**Transverse speed of sound and longitudinal speed of sound of crystals that contain silicon: calculated values**

Listed below are 11 crystals that contain silicon with their transverse speed of sound and longitudinal speed of sound, calculated in MACE 0.3.16 at the MACE-MPA-0 level.

```
crystal     structure  transverse speed of sound (km/s)  longitudinal speed of sound (km/s)
BaScSiGe         Amm2                               2.2                               3.893
Pt4SiGe3         I4mm                               1.8                               3.989
Ga2SiS          I-42d                               2.7                               5.122
TaWSi2         Pmc2_1                               2.6                               5.190
Hf3Si3N8           C2                               2.8                               5.729
Ni2SiGe        Pmc2_1                               3.1                               5.806
Nb3Pd4WSi4         Pm                               2.9                               5.861
Be2SiSnP4         I-4                               3.8                               6.540
Zr2TiNbSi4         Pm                               4.2                               7.291
Si3Ge3N8           Cc                               4.9                               8.703
TiSi4C5           R3m                               5.9                              10.375
```

TiSi4C5 shows the highest transverse speed of sound in the table, 5.9 km/s. The lowest transverse speed of sound, 1.8 km/s, belongs to Pt4SiGe3. In most cases, a higher transverse speed of sound goes with a higher longitudinal speed of sound. BaScSiGe and Pt4SiGe3 depart from this tendency. The transverse speed of sound of BaScSiGe is higher (2.2 km/s against 1.8 km/s), but its longitudinal speed of sound is lower (3.893 km/s against 3.989 km/s).